Each row gives maximum shift of a host atom and gap between filled and empty levels for one of 10 point defects in crystals that contain tin. The numbers were calculated with PBE, using VASP 6.6.1.

```json
[
  {"crystal": "Si3GeSn2N8", "crystal structure": "Pm", "defect": "Si vacancy (site 2 of 3), cell of 27 atoms", "max. shift of a host atom (Å)": 0.417, "gap between filled and empty levels (eV)": 0.000},
  {"crystal": "Zn2GeSnO6", "crystal structure": "R3", "defect": "Sn vacancy, cell of 39 atoms", "max. shift of a host atom (Å)": 0.468, "gap between filled and empty levels (eV)": 0.000},
  {"crystal": "BaSn2PbO6", "crystal structure": "Amm2", "defect": "Pb-on-Sn antisite, cell of 30 atoms", "max. shift of a host atom (Å)": 0.280, "gap between filled and empty levels (eV)": 0.651},
  {"crystal": "TiSn3Se2S6", "crystal structure": "Cm", "defect": "S-on-Se antisite (next to 3 Sn), cell of 24 atoms", "max. shift of a host atom (Å)": 0.022, "gap between filled and empty levels (eV)": 0.340},
  {"crystal": "Mg2GeSnO6", "crystal structure": "R3", "defect": "Sn vacancy, cell of 39 atoms", "max. shift of a host atom (Å)": 0.414, "gap between filled and empty levels (eV)": 0.000},
  {"crystal": "SiGeSnN4", "crystal structure": "Cm", "defect": "Ge vacancy (6-fold site), cell of 27 atoms", "max. shift of a host atom (Å)": 0.248, "gap between filled and empty levels (eV)": 0.000},
  {"crystal": "GeSnO4", "crystal structure": "I-4m2", "defect": "Sn-on-Ge antisite, cell of 30 atoms", "max. shift of a host atom (Å)": 0.157, "gap between filled and empty levels (eV)": 1.199},
  {"crystal": "KSn2Br5", "crystal structure": "I4/mcm", "defect": "Br vacancy (4-fold site), cell of 31 atoms", "max. shift of a host atom (Å)": 0.749, "gap between filled and empty levels (eV)": 0.000},
  {"crystal": "HfSn3O8", "crystal structure": "P2/m", "defect": "Hf-on-Sn antisite (site 2 of 2), cell of 24 atoms", "max. shift of a host atom (Å)": 0.016, "gap between filled and empty levels (eV)": 1.888},
  {"crystal": "Mg2SiSnN4", "crystal structure": "I-4", "defect": "Mg vacancy (site 1 of 2), cell of 31 atoms", "max. shift of a host atom (Å)": 0.204, "gap between filled and empty levels (eV)": 0.447}
]
```

Among the entries, 5 contain oxygen. Their gap between filled and empty levels averages 0.748 eV, while the other crystals average 0.157 eV. Crystals with a larger gap between filled and empty levels mostly have a smaller maximum shift of a host atom. The Pb-on-Sn antisite in BaSn2PbO6 breaks the pattern when set beside the S-on-Se antisite in TiSn3Se2S6. Its gap between filled and empty levels is larger (0.651 eV against 0.340 eV). Its maximum shift of a host atom, however, is larger (0.280 Å against 0.022 Å).